Results for crystals of three elements: band gap, volume per atom and density

Here you find 14 crystals of three elements. For each of them, the band gap, volume per atom and density were calculated with PBEsol in VASP 6.6.1, and the table shows the results.

| crystal | band gap (eV) | volume per atom (Å³) | density (g/cm³) |
|---|---|---|---|
| ZrGe3O8 (Pmmm) | 1.107 | 10.4 | 5.837 |
| CaMnO3 (R-3) | 1.623 | 11.3 | 4.190 |
| Pt7Si2Ge2 (P3m1) | 0.000 | 16.0 | 14.770 |
| Co3Ni3Cu2 (Pmm2) | 0.000 | 10.6 | 9.381 |
| Ag3SiP7 (P2_1/m) | 0.267 | 18.2 | 4.724 |
| LaInO3 (Pnma) | 2.897 | 13.9 | 7.192 |
| CdAuGe8 (Cmmm) | 0.000 | 20.5 | 7.226 |
| GdGa3O6 (R3) | 2.648 | 10.8 | 7.136 |
| GaAgO2 (P6_3/mmc) | 0.697 | 11.9 | 7.293 |
| Ag2PdSn (P4/nmm) | 0.000 | 17.3 | 10.573 |
| Zn3CdSe4 (P3m1) | 0.799 | 23.8 | 5.439 |
| Cr3WSb4 (P2/m) | 0.000 | 19.7 | 8.722 |
| In2CdS4 (spinel) | 1.170 | 22.8 | 4.883 |
| HfMoO5 (I4mm) | 0.926 | 19.0 | 4.432 |

The band gap and the density tend to move in opposite directions in this table, although not every pair of crystals follows the pattern. LaInO3 and Ag3SiP7 go against this tendency. The band gap is 2.897 eV for LaInO3 and 0.267 eV for Ag3SiP7, so it is larger for LaInO3, but the density of LaInO3 is higher: 7.192 g/cm³ compared with 4.724 g/cm³. Among the crystals in the table, 6 contain oxygen. Their mean band gap is 1.650 eV, compared with 0.279 eV for all others. With PBEsol, calculated band gaps tend to come out smaller than the measured values.